Listed are 7 films with (001) faces that contain oxygen. For each, mean nearest-neighbour distance, surface energy and band gap were calculated with LDA, using the unnamed plane-wave code.

```
crystal       crystal structure    film  mean nearest-neighbour distance (Å)  surface energy (J/m²)  band gap (eV)
LaYO3(001)                 C2/m   5.7 Å                                 2.24                   0.90            3.3
Ba2IrO4(001)             I4/mmm  13.1 Å                                 2.18                   0.57            0.0
CaMoO4(001)              I4_1/a   8.3 Å                                 1.86                   0.65            3.4
MnMoO4(001)                P2/c   4.7 Å                                 1.84                   1.32            0.0
Ga2O3(001)                 C2/m   5.6 Å                                 1.81                   1.06            1.5
TiO2(001)                rutile   5.8 Å                                 1.78                   1.35            2.8
SiO2(001)                rutile   9.4 Å                                 1.70                   3.19            2.6
```

The largest value of mean nearest-neighbour distance belongs to LaYO3(001) (2.24 Å), the smallest to SiO2(001) (1.70 Å). Crystals with a larger mean nearest-neighbour distance tend to have a lower surface energy. LaYO3(001) departs from the tendency relative to Ba2IrO4(001): mean nearest-neighbour distance 2.24 Å against 2.18 Å, surface energy 0.90 J/m² against 0.57 J/m². Its surface energy is thus higher although its mean nearest-neighbour distance is larger.